### Calculated density of states near the Fermi level and Fermi velocity for crystals of two elements

I ran LAK calculations in VASP on 10 crystals of two elements to get their density of states near the Fermi level and Fermi velocity. The table gives the results. The geometries come from an earlier relaxation with r2SCAN.

```
crystal,structure,DOS within 0.2 eV of the Fermi level (states/eV per atom),mean Fermi velocity (×10⁵ m/s)
PtPb,NiAs type,0.5,8.60
TiMo3,R-3m,0.8,5.41
VPt2,Immm,0.6,5.05
TiPt,CsCl type,1.2,4.31
AgW3,P2/m,0.6,3.87
ThCo2,I4/mmm,0.8,3.67
TiMo,C2/m,1.0,3.59
TiAl,P4/nmm,0.9,2.98
ThMn2,I4/mmm,1.0,2.93
CuF,zinc blende,1.3,0.86
```

On the whole, the Fermi velocity is lower where the density of states near the Fermi level is higher. Compare TiPt with TiAl: the first has the higher density of states near the Fermi level (1.2 states/eV per atom against 0.9 states/eV per atom) and still the higher Fermi velocity (4.31 ×10⁵ m/s against 2.98 ×10⁵ m/s). CuF has the highest density of states near the Fermi level in the table, 1.3 states/eV per atom, and PtPb the lowest, 0.5 states/eV per atom.